Computed minimum optical phonon frequency, Young's modulus and formation energy of crystals of three elements

I calculated minimum optical phonon frequency, Young's modulus and formation energy for 12 crystals of three elements with MACE-MPA-0+D3(BJ), using MACE. The results are collected in the table below.

```
crystal    structure  min. optical phonon at Γ (cm⁻¹)  Young's modulus (GPa)  formation energy (eV/atom)
Lu2Si2O7      P2_1/m                             83.6                 177.41                       -3.49
Ga3In5Se8       P3m1                             11.9                  41.78                       -0.52
InSbSe3          R3m                             41.9                  37.37                       -0.43
Lu3NbO7         Cmcm                            -95.4                 202.19                       -3.55
GaCuS2          R-3m                             75.9                  57.90                       -0.45
Al2SeS         P-6m2                             32.3                  56.27                       -0.77
Li2MgO2        P-3m1                            288.8                 202.90                       -2.39
CuInS2          R-3m                             75.1                  34.50                       -0.42
In5SbAs4         R3m                             24.9                  49.02                       -0.14
Sb4Te3S3         R3m                             24.9                  48.30                       -0.25
Al3AsP2           Cc                             91.9                 109.27                       -0.53
ZrSnS4          P2/m                             61.3                  62.47                       -1.05
```

Sorting by Young's modulus shows a tendency: the crystals with a higher Young's modulus mostly have a lower formation energy. In5SbAs4 and InSbSe3 are an exception. In5SbAs4 has the higher Young's modulus (49.02 GPa against 37.37 GPa). Yet its formation energy is higher, at -0.14 eV/atom against -0.43 eV/atom. Averaged over the 3 crystals that contain oxygen, the Young's modulus is 194.17 GPa, against 55.21 GPa for the remaining ones.

The table gives phonon frequencies. I have written imaginary ones as negative values, and each of them indicates that the structure is not stable in this arrangement.